Computed shear modulus and elastic constant C11 of crystals that contain boron

We ran MACE-MPA-0 calculations in MACE on 8 crystals that contain boron, and the table shows the resulting shear modulus and elastic constant C11. Calculations of this kind do not tell us whether all of these crystals can actually be made, and some of them exist only on paper.

```
crystal       structure  shear modulus (GPa)  C11 (GPa)
VB2            P6_3/mmc                195.4        555
BN          zinc blende                307.0        682
ScGa3B4O12          R32                 65.2        350
Al2GaB3P6          P3m1                 41.5        128
GdB6              Pm-3m                 77.0        382
SrSc2B2O7           R32                 19.3        102
CeYIr6B4         P6/mmm                118.9        435
MgZrB2O6            R-3                 72.5        288
```

The elastic constant C11 and the shear modulus broadly move together here, with a higher elastic constant C11 typically paired with a higher shear modulus. One exception to this is ScGa3B4O12, which has a higher elastic constant C11 than MgZrB2O6 (350 GPa against 288 GPa), yet its shear modulus of 65.2 GPa is lower than the 72.5 GPa of MgZrB2O6.

BN shows the highest elastic constant C11 in this set, 682 GPa, and SrSc2B2O7 the lowest, 102 GPa. If we separate out the 3 crystals that contain oxygen, their mean elastic constant C11 is 247 GPa, against 436 GPa for the remainder of the table.